Computed mean nearest-neighbour distance and density across crystals of space group Cm

We report here the mean nearest-neighbour distance and density of 9 crystals of space group Cm. Each value comes from a PET-MAD-S 1.6 calculation run in UPET.

```
crystal       mean nearest-neighbour distance (Å)  density (g/cm³)
AlGa2In3N6                                   1.99            6.243
Ga2B3P2N3                                    1.72            4.451
Mg2ZnCdSe4                                   2.53            4.338
TaW3Si6Ge2                                   2.61           10.340
Mg5HgTe2Se3S                                 2.60            4.111
In4As2PN                                     2.39            5.641
Mg2TeS                                       2.55            3.117
Al3In2Sb2As3                                 2.55            4.681
ScAl2GaSb4                                   2.68            4.380
```

In this table, the mean nearest-neighbour distance and the density show no clear relation to each other. At the upper end of the mean nearest-neighbour distance column stands ScAl2GaSb4 with 2.68 Å. At the lower end stands Ga2B3P2N3 with 1.72 Å. The mean nearest-neighbour distance is almost equal for TaW3Si6Ge2 (2.61 Å) and Mg5HgTe2Se3S (2.60 Å), whereas the density is 10.340 g/cm³ for the former and 4.111 g/cm³ for the latter.